# A table of crystals of space group Cmcm and their minimum optical phonon frequency, formation energy, maximum zone-centre phonon frequency without LO shift and volume per atom

The table below lists the minimum optical phonon frequency, formation energy, maximum zone-centre phonon frequency without LO shift and volume per atom of 14 crystals of space group Cmcm. All values were calculated with PBEsol in the unnamed plane-wave code.

| crystal | min. optical phonon at Γ (cm⁻¹) | formation energy (eV/atom) | max. phonon at Γ, no LO shift (cm⁻¹) | volume per atom (Å³) |
|---|---|---|---|---|
| BaAsF | 79.27 | -2.369 | 245 | 23.15 |
| AgBi2 | 42.28 | 0.078 | 107 | 27.73 |
| Rh2W | 139.36 | -0.239 | 250 | 14.09 |
| SrBiIO2 | 54.81 | -1.952 | 522 | 22.48 |
| CoRu | 145.44 | 0.126 | 342 | 11.68 |
| ScZnAu | 64.04 | -0.642 | 227 | 17.56 |
| CaSeO4 | 46.38 | -1.726 | 879 | 13.88 |
| CaSO4 | 59.87 | -2.310 | 1126 | 12.64 |
| CaTeO4 | 34.96 | -1.675 | 815 | 15.15 |
| Al3CoNiCu | -66.76 | -0.330 | 408 | 12.16 |
| SrPtS2O | -133.64 | -1.069 | 544 | 19.13 |
| Cu2AgSn | 25.11 | 0.024 | 200 | 15.32 |
| Al3NiCuRh | -75.65 | -0.483 | 392 | 12.91 |
| MgGeO3 | 121.26 | -2.101 | 725 | 9.18 |

If you compare the volume per atom with the minimum optical phonon frequency, no clear pattern shows up in this table. Of all the crystals in the table, CoRu has the highest minimum optical phonon frequency, 145.44 cm⁻¹, and SrPtS2O has the lowest, -133.64 cm⁻¹. Here is how to read a negative phonon frequency in this table: it is an imaginary frequency written with a minus sign. A structure with such a frequency is not stable in this form.